# Crystals that contain niobium and their densities of states near the Fermi level

Here are 8 crystals that contain niobium. The columns show densities of states near the Fermi level. These are calculated values. The method is WC, and the program is SIESTA 5.4.2. Before these calculations, the structures were relaxed. The method for that step was PBE. The mean atomic mass is known from the formula alone. The calculations do not produce it.

```
crystal,mean atomic mass (u),DOS within 0.2 eV of the Fermi level (states/eV per atom)
NbO2 (I4_1/amd),41.6,0.26
BaSrNb2O6 (P4/mmm),50.7,0.26
NbN (WC type),53.5,0.12
NbN (wurtzite),53.5,0.30
NbMoN2 (P6_3/mmc),54.2,0.33
Nb2BiPS4 (P-3m1),69.3,0.30
Nb2BiAsS4 (P-3m1),74.7,0.28
Nb6SiAs (Pm-3),82.6,0.98
```

The top value of the density of states near the Fermi level belongs to Nb6SiAs: 0.98 states/eV per atom. The bottom value belongs to NbN (WC type): 0.12 states/eV per atom. Compare the mean atomic mass with the density of states near the Fermi level. Crystals with a higher mean atomic mass mostly have a higher density of states near the Fermi level too. This is a tendency, not a rule. Nb2BiAsS4 and NbMoN2 break this trend. Nb2BiAsS4 has the higher mean atomic mass of the two, 74.7 u against 54.2 u. Yet its density of states near the Fermi level is lower: 0.28 states/eV per atom against 0.33 states/eV per atom.